We use VASP 6.6.1 to calculate, with r2SCAN, the band gap, formation energy and density of 13 crystals of space group Pm that contain phosphorus. The table collects the results. We obtain the mean atomic mass from the formula alone, not from the calculations.

| crystal | mean atomic mass (u) | band gap (eV) | formation energy (eV/atom) | density (g/cm³) |
|---|---|---|---|---|
| Al2AsP | 40.0 | 1.70 | -0.69 | 3.07 |
| In6As5P | 91.2 | 0.21 | -0.39 | 5.41 |
| In2AsP | 83.9 | 0.52 | -0.38 | 5.15 |
| Ga6As4PN | 63.6 | 0.00 | -0.38 | 5.24 |
| Al4PN3 | 22.6 | 1.06 | -1.20 | 3.02 |
| Ga2AsP | 61.3 | 1.57 | -0.48 | 4.75 |
| Al3P2N | 26.2 | 0.86 | -0.83 | 2.64 |
| Ga2SbP | 73.0 | 0.58 | -0.32 | 5.01 |
| Al4Sb2AsP | 57.2 | 0.84 | -0.40 | 3.73 |
| Zr4GeP7 | 54.5 | 0.00 | -1.03 | 5.31 |
| In8Sb3As2P3 | 95.4 | 0.00 | -0.29 | 5.31 |
| AlGa2In5Sb5P3 | 90.1 | 0.00 | -0.25 | 5.14 |
| Ag6AsPS8 | 63.1 | 1.05 | -0.22 | 4.77 |

- On the whole, the crystals with the higher density have the smaller band gap.
- Ga2AsP and Al3P2N break the tendency. The density is higher for Ga2AsP (4.75 g/cm³, against 2.64 g/cm³), while the band gap is larger for Ga2AsP (1.57 eV, against 0.86 eV).
- Another exception appears when we compare In6As5P with Ga6As4PN. Although In6As5P shows the higher density (5.41 g/cm³ against 5.24 g/cm³ for Ga6As4PN), its band gap is larger, with 0.21 eV against 0.00 eV.
- Down the group, the band gap goes down steadily: Al2AsP 1.70 eV, Ga2AsP 1.57 eV, In2AsP 0.52 eV.
- If we take the 4 crystals that contain indium, their band gap averages 0.18 eV. The rest average 0.85 eV.